**Computed minimum direct gaps of crystals of three elements**

The table lists minimum direct gaps for 11 crystals of three elements, calculated at the LDA level with GPAW. Geometries come from an earlier relaxation with rev-vdW-DF2. Unlike the other columns, the mean atomic mass is fixed by the formula alone.

\begin{tabular}{lrr}
\hline
crystal & minimum direct gap (eV) & mean atomic mass (u) \\
\hline
Pb4SeS3 (Imm2) & 0.861 & 125 \\
CdPbBr4 (P2/m) & 2.890 & 107 \\
BaGeBr4 (P4/nmm) & 2.313 & 88 \\
SnAsSe3 (R-3) & 0.299 & 86 \\
Ge2IN (Pmn2\_1) & 0.946 & 72 \\
ZnPb2F6 (Immm) & 3.781 & 66 \\
GaInO2 (Pna2\_1) & 1.383 & 54 \\
Ge3SnO4 (Pm) & 1.562 & 50 \\
SiSnC2 (P-3m1) & 0.963 & 43 \\
B3SbN2 (P31m) & 1.588 & 30 \\
AlB3N4 (P-6m2) & 2.301 & 14 \\
\hline
\end{tabular}

Sorting by mean atomic mass reveals no consistent pattern in the minimum direct gap. Extremes of minimum direct gap: ZnPb2F6 at 3.781 eV and SnAsSe3 at 0.299 eV. Crystals that contain lead (3 in total) average 2.511 eV in minimum direct gap, the others 1.419 eV.